Computed bulk modulus, Debye temperature and volume per atom of crystals that contain germanium

This log entry collects the bulk modulus, Debye temperature and volume per atom of 13 crystals that contain germanium, calculated at the HSE06 level in VASP. Unlike the other columns, the mean atomic mass was not obtained from the calculations. It follows from the formula.

| crystal | structure | mean atomic mass (u) | bulk modulus (GPa) | elastic Debye temperature (K) | volume per atom (Å³) |
|---|---|---|---|---|---|
| Zr2SiGeO8 | I-4m2 | 34.26 | 221.1 | 656.2 | 11.301 |
| ZrSiGeSnO8 | I-4m2 | 36.55 | 211.2 | 616.0 | 11.180 |
| Hf2SiGeO8 | I-4m2 | 48.81 | 233.3 | 569.9 | 11.072 |
| Nb4Co4Si3Ge | P-43m | 63.69 | 215.9 | 556.0 | 14.470 |
| Nb2Co2SiGe | P-4m2 | 67.40 | 212.4 | 536.3 | 14.617 |
| Nb4Co4SiGe3 | P-43m | 71.11 | 209.7 | 517.6 | 14.765 |
| NbCoGe | half-Heusler | 74.82 | 205.7 | 499.7 | 14.915 |
| SiGe | P6_3mc | 50.36 | 85.3 | 480.2 | 21.299 |
| Cd2SiGeP4 | I-4 | 56.18 | 79.1 | 370.9 | 21.821 |
| MgGeAsP | I2_12_12_1 | 50.71 | 66.7 | 349.5 | 23.218 |
| CdGeP2 | I-42d | 61.75 | 74.7 | 348.2 | 22.458 |
| Mg2Ge2SbAs2P | C2 | 62.06 | 58.8 | 299.1 | 25.377 |
| MgGeSbAs | I2_12_12_1 | 73.40 | 51.3 | 263.0 | 27.768 |

At the top of the range sits Zr2SiGeO8, with a Debye temperature of 656.2 K. MgGeSbAs is at the bottom with 263.0 K. Crystals with a higher Debye temperature tend to have a smaller volume per atom, though not in every case. An exception is Zr2SiGeO8 against Hf2SiGeO8. Its Debye temperature is higher (656.2 K against 569.9 K), yet its volume per atom is larger (11.301 Å³ against 11.072 Å³).